Data memo: shear modulus, c-axis phonon-limited resistivity at 300 K and elastic constant C11 of crystals of space group P-6m2 that contain nitrogen

Scope: 17 crystals of space group P-6m2 that contain nitrogen. Quantities: shear modulus, c-axis phonon-limited resistivity at 300 K and elastic constant C11. Method: PBEsol, run in the unnamed plane-wave code.

```
crystal    shear modulus (GPa)  c-axis phonon-limited resistivity at 300 K (μΩ cm)  C11 (GPa)
HfMo3N4                 136.19                                               525.5      560.8
Nb5C2N3                 189.38                                               118.3      556.0
TaMo3N4                 241.99                                               117.7      644.0
Ta3W2N5                 200.00                                                97.9      661.8
HfNb3N4                 199.20                                                92.2      601.1
Ta2NbCN2                217.76                                                66.4      606.9
Nb4MoC2N3               203.07                                                56.1      561.8
Ti4AlSiN2               121.32                                                46.6      314.5
Ti3MoN4                 190.17                                                41.4      530.2
Zr2TiNbN4               153.32                                                21.0      518.1
VW2N3                   219.60                                                19.9      690.3
TaNb5N6                 217.34                                                17.6      634.9
Zr2TaNbN4               173.22                                                16.8      552.0
TaMo2CN2                245.86                                                13.8      682.7
Zr2HfTaN4               172.13                                                11.6      549.0
V3MoN4                  274.73                                                 7.7      696.5
Zr3HfN4                 164.66                                                 7.4      516.0
```

For these crystals, the c-axis phonon-limited resistivity at 300 K is not a useful indicator of the shear modulus.